## Isotopically pure lattice thermal conductivity at 300 K and elastic constant C33 computed for crystals that contain oxygen

For 11 crystals that contain oxygen I have put together the isotopically pure lattice thermal conductivity at 300 K and elastic constant C33 below. None of these numbers are measured. They come from PET-OMAD-S calculations run in UPET 0.3.1.

| crystal | structure | lattice thermal conductivity at 300 K, single isotopes (W/(m K)) | C33 (GPa) |
|---|---|---|---|
| GaAgO2 | P6_3/mmc | 20.09 | 418.59 |
| LuPO4 | I4_1/amd | 5.35 | 284.06 |
| Mg3ZnSn2O8 | R-3m | 16.82 | 272.12 |
| BNO4 | I-4 | 76.47 | 242.15 |
| MgZn2O3 | P3m1 | 35.31 | 216.71 |
| GaIn3Cd2O8 | R-3m | 11.16 | 209.36 |
| MgSnB2O6 | R-3 | 15.38 | 199.76 |
| NaNbO3 | R3c | 3.17 | 188.73 |
| Sr2CaO3 | P-3m1 | 5.71 | 171.64 |
| CaWO4 | I4_1/a | 2.09 | 127.90 |
| BaWO4 | I4_1/a | 2.05 | 81.07 |

- The isotopically pure lattice thermal conductivity at 300 K ranges from 2.05 W/(m K) for BaWO4 up to 76.47 W/(m K) for BNO4.
- As a rough guide, the crystals whose isotopically pure lattice thermal conductivity at 300 K is higher are mostly also the ones whose elastic constant C33 is higher.
- The tendency does not hold for MgZn2O3 and LuPO4. Although MgZn2O3 has a higher isotopically pure lattice thermal conductivity at 300 K (35.31 W/(m K) against 5.35 W/(m K)), its elastic constant C33 (216.71 GPa) is lower than that of LuPO4 (284.06 GPa).